**Table of density of states near the Fermi level and formation energy for crystals of space group P4/nmm**

Here we give the density of states near the Fermi level and formation energy of 9 crystals of space group P4/nmm. The values come from r2SCAN+rVV10 calculations in the unnamed plane-wave code.

```
crystal	DOS within 0.2 eV of the Fermi level (states/eV per atom)	formation energy (eV/atom)
NiRuGe	0.53	-0.144
AgPbSeBr	0.16	-0.179
AgPbSBr	0.14	-0.285
FeS	0.45	-0.365
PbSO	0.63	-0.385
GeSO	0.45	-0.420
ZrPtGe2	0.47	-0.682
TiNbSe	0.57	-0.875
SnO	0.03	-1.427
```

We see no clear link between the formation energy and the density of states near the Fermi level in these data. The density of states near the Fermi level ranges from 0.03 states/eV per atom for SnO to 0.63 states/eV per atom for PbSO.